## Mean nearest-neighbour distance and Debye temperature of crystals of space group R-3c

Listed here are 9 crystals of space group R-3c with their mean nearest-neighbour distance and Debye temperature, as calculated with MACE-MPA-0+D3(BJ) in MACE.

```
crystal	mean nearest-neighbour distance (Å)	elastic Debye temperature (K)
Rb3AuO2	2.461	152.95
Lu2O3	2.168	402.08
MgGeO3	1.803	564.40
NaPO3	1.833	846.69
LaAlO3	2.025	603.65
Y2O3	2.239	464.98
ScInO3	2.071	424.36
MgSiO3	1.695	644.76
ZnCS3	1.862	338.09
```

A larger mean nearest-neighbour distance mostly goes with a lower Debye temperature in this table. The Debye temperature of Y2O3 is higher than that of ZnCS3 (464.98 K against 338.09 K), even though Y2O3 has the larger mean nearest-neighbour distance (2.239 Å against 1.862 Å).